Density and volume per atom calculated for crystals that contain vanadium

Here the density and volume per atom of 16 crystals that contain vanadium are shown. Each value was calculated in SIESTA 5.4.2, with PBEsol as the method.

\begin{tabular}{lrr}
\hline
crystal & density (g/cm³) & volume per atom (Å³) \\
\hline
TaNbVTe6 (Cm) & 7.9 & 25.337 \\
ZrV2 (cubic Laves) & 6.7 & 16.052 \\
V2In (I4/mmm) & 7.6 & 15.730 \\
V2Al5 (P4/mbm) & 3.6 & 15.574 \\
TaV (CsCl type) & 12.5 & 15.452 \\
HfVP2 (Imm2) & 7.9 & 15.380 \\
ZrTi2VSi4 (Pmmm) & 5.0 & 14.681 \\
VWGe (I4mm) & 11.8 & 14.399 \\
VPt2Si3 (Pmc2\_1) & 10.2 & 14.186 \\
Ba2VInO6 (P4/mmm) & 6.6 & 13.592 \\
SrVO3 (cubic perovskite) & 5.6 & 11.133 \\
VWO4 (P2/c) & 7.8 & 10.576 \\
V3WO8 (Cmmm) & 6.3 & 10.134 \\
VW2Mo3C6 (P3m1) & 10.7 & 10.075 \\
TaVC2 (P4/mmm) & 10.6 & 10.065 \\
VCoO4 (Cmmm) & 5.3 & 9.034 \\
\hline
\end{tabular}

In this table, density and volume per atom are not related in any clear way. In general, density is mean atomic mass over volume per atom. When u and Å³ are used, multiplication by 1.6605 gives the density in g/cm³.

If TaNbVTe6 is compared with VWO4, almost equal values of density are found, 7.9 g/cm³ and 7.8 g/cm³. The volume per atom is clearly different, though: 25.337 Å³ and 10.576 Å³. When the mean density is taken separately, 10.3 g/cm³ is obtained for the 3 crystals that contain tantalum and 7.3 g/cm³ for the others.